Calculated mean nearest-neighbour distance and minimum optical phonon frequency for crystals of space group P3m1 that contain sulfur

We calculate the mean nearest-neighbour distance and minimum optical phonon frequency of 12 crystals of space group P3m1 that contain sulfur with PET-OMat-S+D3(BJ), running UPET, and collect the results in this table. The mean atomic mass column needs only the formula of each crystal, not a calculation.

| crystal | mean nearest-neighbour distance (Å) | min. optical phonon at Γ (cm⁻¹) | mean atomic mass (u) |
|---|---|---|---|
| SiSeS | 2.37 | 175.83 | 46.4 |
| Ga8Se5S3 | 2.43 | 14.14 | 65.6 |
| Al8Te2Se3S3 | 2.45 | 15.59 | 50.3 |
| Mo2TeS3 | 2.46 | 30.65 | 69.3 |
| Ga8Te2Se3S3 | 2.46 | 13.62 | 71.6 |
| WMoSe2S2 | 2.46 | 15.70 | 83.6 |
| ZrPtS4 | 2.47 | 29.09 | 69.1 |
| Ti2Sn2SeS7 | 2.51 | -34.94 | 53.0 |
| GeSnSeS3 | 2.53 | 31.35 | 61.1 |
| Ga2Tl2Se3S | 2.57 | 16.81 | 102.1 |
| Zn3Cd3Te5S | 2.63 | 20.09 | 100.3 |
| In8Te2Se3S3 | 2.67 | 13.06 | 94.2 |

Across these crystals, the minimum optical phonon frequency and the mean nearest-neighbour distance do not relate in any obvious pattern. The minimum optical phonon frequency declines at each step of the series Al8Te2Se3S3 15.59 cm⁻¹, Ga8Te2Se3S3 13.62 cm⁻¹, In8Te2Se3S3 13.06 cm⁻¹, in which one element descends its group.

When the phonon table shows a negative frequency, the calculation has found an imaginary mode, so the structure is not stable in its present form. These calculations do not show whether all of these crystals can be made, and some exist only on paper.